# A table of bulk modulus and lattice thermal conductivity at 300 K for crystals of two elements

This table shows the bulk modulus and lattice thermal conductivity at 300 K of 8 crystals of two elements. None of the values is measured: all were calculated in VASP with rev-vdW-DF2.

```
crystal    structure  bulk modulus (GPa)  lattice thermal conductivity at 300 K (W/(m K))
BN       zinc blende                 378                                           834.12
BN          wurtzite                 378                                           661.72
BN          P6_3/mmc                 138                                           226.44
PdO2       CdI2 type                  74                                           186.54
MoTe2       P6_3/mmc                  40                                            15.89
HfS2       CdI2 type                  39                                            12.45
GaS             R-3m                  34                                            19.30
InS             R-3m                  29                                             9.07
```

Crystals with a higher bulk modulus tend to have a higher lattice thermal conductivity at 300 K as well. MoTe2 and GaS are one example that goes against this tendency. MoTe2 has the higher bulk modulus (40 GPa against 34 GPa), but its lattice thermal conductivity at 300 K is lower: 15.89 W/(m K) against 19.30 W/(m K). Among the crystals, 3 contain boron. Their mean bulk modulus is 298 GPa, against 43 GPa for the other crystals.